## Calculated net spin moment per atom, degree of spin polarisation near the Fermi level and density of states near the Fermi level of crystals that contain phosphorus

We calculated the net spin moment per atom, degree of spin polarisation near the Fermi level and density of states near the Fermi level of 10 crystals that contain phosphorus. The calculations used PBE and were run in CP2K. These calculations start from structures relaxed with a different method, PBEsol. The mean atomic mass is not a result of the calculations. It follows from the formula.

```
crystal,structure,net moment per atom (μB),mean atomic mass (u),degree of spin polarisation (%),DOS within 0.2 eV of the Fermi level (states/eV per atom)
MnRhB2P2,Pm,0.34,40.2,27.38,0.3
MnCoP,P-62m,1.01,48.3,43.82,0.5
MnSnPN,P3m1,0.54,54.7,21.56,0.5
BaNbMnP2,I-4m2,0.42,69.4,18.00,0.5
BaMn2P2,I4/mmm,0.59,61.8,33.33,0.6
MnNiP,P-62m,0.78,48.2,55.52,0.6
Fe2P,P-62m,0.99,47.6,64.10,0.8
MnCrGeP,P3m1,0.58,52.6,3.20,0.8
CrNiP,P-62m,0.39,47.2,24.25,0.8
Mn2P,P-62m,1.16,46.9,53.41,0.8
```

In general, a higher degree of spin polarisation near the Fermi level goes with a larger net spin moment per atom. Compare MnRhB2P2 with MnCrGeP. The degree of spin polarisation near the Fermi level is 27.38 % for MnRhB2P2 and 3.20 % for MnCrGeP. The net spin moment per atom is 0.34 μB for MnRhB2P2 and 0.58 μB for MnCrGeP, so it is smaller for the crystal with the higher degree of spin polarisation near the Fermi level. Of all crystals in the table, Mn2P has the largest net spin moment per atom and MnRhB2P2 the smallest.